# Computed density of states near the Fermi level and change in volume per atom for point defects in crystals that contain germanium

The table below lists the density of states near the Fermi level and change in volume per atom of 19 point defects in crystals that contain germanium, as calculated with PBEsol in VASP.

```json
[
  {"crystal": "Si7Ge4SnC4", "crystal structure": "P3m1", "defect": "4.76% Ga", "DOS within 0.4 eV of the Fermi level (states/eV per atom)": 0.123, "change in volume (%)": 0.416},
  {"crystal": "Ge", "crystal structure": "diamond", "defect": "P-doped, cell of 32 atoms", "DOS within 0.4 eV of the Fermi level (states/eV per atom)": 0.135, "change in volume (%)": 0.034},
  {"crystal": "SiGe3Sn2", "crystal structure": "P3m1", "defect": "In-doped, cell of 24 atoms", "DOS within 0.4 eV of the Fermi level (states/eV per atom)": 0.149, "change in volume (%)": -0.233},
  {"crystal": "Si2GeC", "crystal structure": "P6_3mc", "defect": "B-doped, cell of 32 atoms", "DOS within 0.4 eV of the Fermi level (states/eV per atom)": 0.151, "change in volume (%)": 0.972},
  {"crystal": "SiGePbC", "crystal structure": "R3m", "defect": "25% N", "DOS within 0.4 eV of the Fermi level (states/eV per atom)": 0.172, "change in volume (%)": 1.033},
  {"crystal": "Si6GeC5", "crystal structure": "Cm", "defect": "8.33% Sb", "DOS within 0.4 eV of the Fermi level (states/eV per atom)": 0.176, "change in volume (%)": 4.135},
  {"crystal": "W3Si5Ge", "crystal structure": "Cm", "defect": "As-doped, cell of 27 atoms", "DOS within 0.4 eV of the Fermi level (states/eV per atom)": 0.182, "change in volume (%)": 0.886},
  {"crystal": "SiGeSn2", "crystal structure": "R3m", "defect": "6.25% Sb", "DOS within 0.4 eV of the Fermi level (states/eV per atom)": 0.186, "change in volume (%)": 0.733},
  {"crystal": "Pd6SiGe2", "crystal structure": "P-6", "defect": "As-doped, cell of 27 atoms", "DOS within 0.4 eV of the Fermi level (states/eV per atom)": 0.190, "change in volume (%)": 0.056},
  {"crystal": "W2Si3Ge", "crystal structure": "P2/m", "defect": "Sb-doped, cell of 24 atoms", "DOS within 0.4 eV of the Fermi level (states/eV per atom)": 0.191, "change in volume (%)": 2.282},
  {"crystal": "WSiGe", "crystal structure": "I4mm", "defect": "Ga-doped, cell of 27 atoms", "DOS within 0.4 eV of the Fermi level (states/eV per atom)": 0.213, "change in volume (%)": 0.004},
  {"crystal": "Si2GeSn", "crystal structure": "R3m", "defect": "14.3% Sb, −2.4% biaxial strain in the (0001) plane", "DOS within 0.4 eV of the Fermi level (states/eV per atom)": 0.213, "change in volume (%)": 1.106},
  {"crystal": "BeCu2GeSe4", "crystal structure": "I-42m", "defect": "Sb-doped, cell of 32 atoms", "DOS within 0.4 eV of the Fermi level (states/eV per atom)": 0.228, "change in volume (%)": 1.264},
  {"crystal": "TiTa2Si3Ge3", "crystal structure": "C2", "defect": "25% Hf", "DOS within 0.4 eV of the Fermi level (states/eV per atom)": 0.289, "change in volume (%)": 1.610},
  {"crystal": "PdPt3Si2Ge2", "crystal structure": "Pm", "defect": "25% As", "DOS within 0.4 eV of the Fermi level (states/eV per atom)": 0.299, "change in volume (%)": 1.878},
  {"crystal": "Pt4SiGe3", "crystal structure": "Pm", "defect": "25% Ag", "DOS within 0.4 eV of the Fermi level (states/eV per atom)": 0.325, "change in volume (%)": 3.260},
  {"crystal": "Ni4Pd3SiGe4", "crystal structure": "I4mm", "defect": "In-doped, cell of 24 atoms", "DOS within 0.4 eV of the Fermi level (states/eV per atom)": 0.469, "change in volume (%)": 3.239},
  {"crystal": "VGe3", "crystal structure": "Pm-3n", "defect": "16.7% Si", "DOS within 0.4 eV of the Fermi level (states/eV per atom)": 0.645, "change in volume (%)": -2.868},
  {"crystal": "Co4SiGe", "crystal structure": "Pmc2_1", "defect": "6.25% Fe", "DOS within 0.4 eV of the Fermi level (states/eV per atom)": 1.031, "change in volume (%)": 0.336}
]
```

Comparing density of states near the Fermi level with change in volume per atom across the table does not reveal a consistent trend. At 1.031 states/eV per atom, the density of states near the Fermi level of Co4SiGe with 6.25% Fe is the highest in this set. That of Si7Ge4SnC4 with 4.76% Ga, at 0.123 states/eV per atom, is the lowest.